Point defects in crystals that contain tantalum: distance to the site's neighbours, change in volume per atom and substitution energy

Calculations with PET-OMAD-S, run in UPET 0.3.1, provide the distance to the site's neighbours, change in volume per atom and substitution energy of the 19 point defects in crystals that contain tantalum listed below.

```json
[
  {"crystal": "TaSiC2", "crystal structure": "R3m", "defect": "P-doped, cell of 28 atoms", "mean distance to neighbours (Å)": 2.2948, "change in volume (%)": 3.139, "substitution energy (eV)": -0.2},
  {"crystal": "TaNbCN", "crystal structure": "P3m1", "defect": "Pb-doped, cell of 36 atoms", "mean distance to neighbours (Å)": 2.4073, "change in volume (%)": 2.652, "substitution energy (eV)": 7.2},
  {"crystal": "TaNb2C3", "crystal structure": "Immm", "defect": "Bi-doped, +2% biaxial strain in the (001) plane, cell of 30 atoms", "mean distance to neighbours (Å)": 2.3422, "change in volume (%)": 1.587, "substitution energy (eV)": 7.2},
  {"crystal": "Hf2Ta2NbC5", "crystal structure": "R3m", "defect": "Zr-doped, cell of 30 atoms", "mean distance to neighbours (Å)": 2.2846, "change in volume (%)": 0.946, "substitution energy (eV)": -0.6},
  {"crystal": "TaP", "crystal structure": "WC type", "defect": "W-doped, cell of 36 atoms", "mean distance to neighbours (Å)": 2.4894, "change in volume (%)": -0.504, "substitution energy (eV)": 1.0},
  {"crystal": "TaWSi4", "crystal structure": "C2/m", "defect": "Ti-doped, cell of 36 atoms", "mean distance to neighbours (Å)": 2.6353, "change in volume (%)": -0.321, "substitution energy (eV)": -0.1},
  {"crystal": "TaNbMo4P6", "crystal structure": "Cm", "defect": "As-doped, cell of 24 atoms", "mean distance to neighbours (Å)": 2.5296, "change in volume (%)": 0.944, "substitution energy (eV)": 1.0},
  {"crystal": "TaNbN2", "crystal structure": "P-6", "defect": "P-doped, cell of 36 atoms", "mean distance to neighbours (Å)": 2.3453, "change in volume (%)": 2.976, "substitution energy (eV)": 3.7},
  {"crystal": "ZrTaC2", "crystal structure": "R-3m", "defect": "N-doped, cell of 28 atoms", "mean distance to neighbours (Å)": 2.2925, "change in volume (%)": -0.334, "substitution energy (eV)": -1.6},
  {"crystal": "Ti3TaSi4", "crystal structure": "Pmmm", "defect": "Sc-doped, cell of 32 atoms", "mean distance to neighbours (Å)": 2.8237, "change in volume (%)": 1.044, "substitution energy (eV)": 0.3},
  {"crystal": "Ta", "crystal structure": "bcc", "defect": "Mo-doped, cell of 32 atoms", "mean distance to neighbours (Å)": 2.7628, "change in volume (%)": -0.480, "substitution energy (eV)": -0.4},
  {"crystal": "TaCo3", "crystal structure": "Cu3Au type", "defect": "Nb-doped, cell of 32 atoms", "mean distance to neighbours (Å)": 2.5370, "change in volume (%)": 0.006, "substitution energy (eV)": 0.3},
  {"crystal": "TiTaSi4", "crystal structure": "Amm2", "defect": "Sn-doped, cell of 30 atoms", "mean distance to neighbours (Å)": 2.7977, "change in volume (%)": 2.981, "substitution energy (eV)": 4.4},
  {"crystal": "Ta3WMo3", "crystal structure": "R3m", "defect": "Sc-doped, −2.25% biaxial strain in the (0001) plane, cell of 28 atoms", "mean distance to neighbours (Å)": 2.9448, "change in volume (%)": 0.208, "substitution energy (eV)": 0.7},
  {"crystal": "TiTa2Si2", "crystal structure": "P4/mbm", "defect": "Sb-doped, cell of 30 atoms", "mean distance to neighbours (Å)": 2.7091, "change in volume (%)": 2.162, "substitution energy (eV)": 2.4},
  {"crystal": "ScTaO4", "crystal structure": "Pnc2", "defect": "La-doped, cell of 24 atoms", "mean distance to neighbours (Å)": 2.3823, "change in volume (%)": 5.396, "substitution energy (eV)": 3.0},
  {"crystal": "Ta2NbN3", "crystal structure": "R32", "defect": "V-doped, cell of 24 atoms", "mean distance to neighbours (Å)": 2.1791, "change in volume (%)": -1.508, "substitution energy (eV)": 0.2},
  {"crystal": "Ta2Ga3", "crystal structure": "P4/m", "defect": "Hg-doped, cell of 30 atoms", "mean distance to neighbours (Å)": 2.8836, "change in volume (%)": 0.858, "substitution energy (eV)": 0.8},
  {"crystal": "HfTaC2", "crystal structure": "R-3m", "defect": "Nb-doped, cell of 28 atoms", "mean distance to neighbours (Å)": 2.2461, "change in volume (%)": 0.068, "substitution energy (eV)": 0.2}
]
```

At the upper end of the range of distances to the site's neighbours stands Sc-doped Ta3WMo3 with 2.9448 Å, and at the lower end V-doped Ta2NbN3 with 2.1791 Å. The values of the distance to the site's neighbours and the substitution energy vary independently of each other in this table, as far as can be seen. A similar distance to the site's neighbours does not imply a similar substitution energy: Pb-doped TaNbCN and La-doped ScTaO4 have distances to the site's neighbours of 2.4073 Å and 2.3823 Å but substitution energies of 7.2 eV and 3.0 eV. For the 6 crystals that contain carbon, the distance to the site's neighbours averages 2.3113 Å. The other crystals have a mean value of 2.6169 Å. All defects considered are neutral, with energies given for atoms exchanged with the pure elements.